Band gaps of crystals that contain tellurium

The table below lists the band gaps of 7 crystals that contain tellurium, calculated with rSCAN in GPAW 26.7.0. The geometries entering these calculations come from a prior relaxation with PBE. The mean atomic mass in the table is not a result of the calculations but follows directly from the formula.

| crystal | structure | mean atomic mass (u) | band gap (eV) |
|---|---|---|---|
| Tl3SbTe3 | R3m | 159.7 | 0.794 |
| Na8TeSeO10 | P1 | 27.5 | 1.906 |
| Na4TeO5 | P-1 | 30.0 | 2.459 |
| Zn2TeSe | P-4m2 | 84.3 | 1.343 |
| ZnHgTeSe | Pmm2 | 118.1 | 0.145 |
| HgZnTe2 | P3m1 | 130.3 | 0.335 |
| ZnTe | zinc blende | 96.5 | 1.602 |

We can see a general tendency here: where the band gap is larger, the mean atomic mass is mostly lower. The tendency does not hold for Tl3SbTe3 and ZnHgTeSe. With a larger band gap (0.794 eV against 0.145 eV), Tl3SbTe3 still has a higher mean atomic mass (159.7 u against 118.1 u). Among the crystals, 4 contain zinc. Their band gap averages 0.856 eV, and that of the others averages 1.720 eV. The band gap ranges from 0.145 eV for ZnHgTeSe up to 2.459 eV for Na4TeO5.